### Calculated density of states near the Fermi level and work function: films with (111) faces

The density of states near the Fermi level and work function in the following table are calculated values. They were obtained with optB86b-vdW in VASP for 9 films with (111) faces. The structures used here come from an earlier relaxation with PBE, not with the method of the present calculations.

| crystal | crystal structure | film | DOS within 0.2 eV of the Fermi level (states/eV per atom) | work function (eV) |
|---|---|---|---|---|
| Ti3H4Cl2(111) | – | 8 Å, Cl at the surface | 0.43 | 3.983 |
| Ti3H4I2(111) | – | 8 Å, I at the surface | 0.47 | 3.047 |
| MnZn3(111) | Cu3Au type | 8.8 Å | 0.63 | 4.555 |
| Ti3H4F2(111) | – | 8 Å, F at the surface | 0.63 | 4.268 |
| TiH2(111) | – | 8 Å, H at the surface | 0.76 | 4.345 |
| AuW3(111) | – | 7 Å, Au at the surface | 0.92 | 5.046 |
| W(111) | – | 7 Å, W at the surface | 0.95 | 4.508 |
| FeW3(111) | – | 7 Å, Fe at the surface | 1.00 | 4.617 |
| HfRh3(111) | Cu3Au type | 6.8 Å | 1.17 | 4.887 |

Of all crystals in the table, HfRh3(111) has the highest density of states near the Fermi level (1.17 states/eV per atom), and Ti3H4Cl2(111) has the lowest density of states near the Fermi level (0.43 states/eV per atom). The work function and the density of states near the Fermi level tend to move together in this table, although not every pair of crystals follows the pattern. Not every pair fits. Take AuW3(111) (work function 5.046 eV, density of states near the Fermi level 0.92 states/eV per atom) and FeW3(111) (work function 4.617 eV, density of states near the Fermi level 1.00 states/eV per atom): AuW3(111) has the larger work function, yet its density of states near the Fermi level is lower. On average, the density of states near the Fermi level is 0.57 states/eV per atom for the 4 crystals that contain titanium. For the remaining crystals it is 0.93 states/eV per atom.